Scope: 11 crystals that contain vanadium. Quantities: minimum optical phonon frequency and heat capacity at 300 K. Method: PBEsol, run in Quantum ESPRESSO 7.5.

| crystal | structure | min. optical phonon at Γ (cm⁻¹) | isobaric heat capacity at 300 K (J/(K·mol of atoms)) |
|---|---|---|---|
| VPt2 | Immm | 111 | 24.5 |
| VPd | P4/mmm | 171 | 24.4 |
| VPt | P4/mmm | 175 | 24.2 |
| VZn3 | Cu3Au type | 161 | 24.1 |
| TaV2 | cubic Laves | 156 | 24.0 |
| VAs | NiAs type | 189 | 23.4 |
| Rb3VO8 | I-42m | 38 | 21.0 |
| V2C | CdI2 type | 227 | 18.5 |
| TiVC2 | P-6m2 | 328 | 17.2 |
| VN | WC type | 579 | 16.4 |
| VH2 | fluorite | 1208 | 9.0 |

The heat capacity at 300 K and the minimum optical phonon frequency tend to move in opposite directions. Where the heat capacity at 300 K is higher, the minimum optical phonon frequency is mostly lower. Compare VPd and Rb3VO8. The heat capacity at 300 K is 24.4 J/(K·mol of atoms) for VPd and 21.0 J/(K·mol of atoms) for Rb3VO8, and the minimum optical phonon frequency is 171 cm⁻¹ for VPd and 38 cm⁻¹ for Rb3VO8. The crystal with the higher heat capacity at 300 K thus has the higher minimum optical phonon frequency, against the tendency. The minimum optical phonon frequency ranges from 38 cm⁻¹ for Rb3VO8 to 1208 cm⁻¹ for VH2.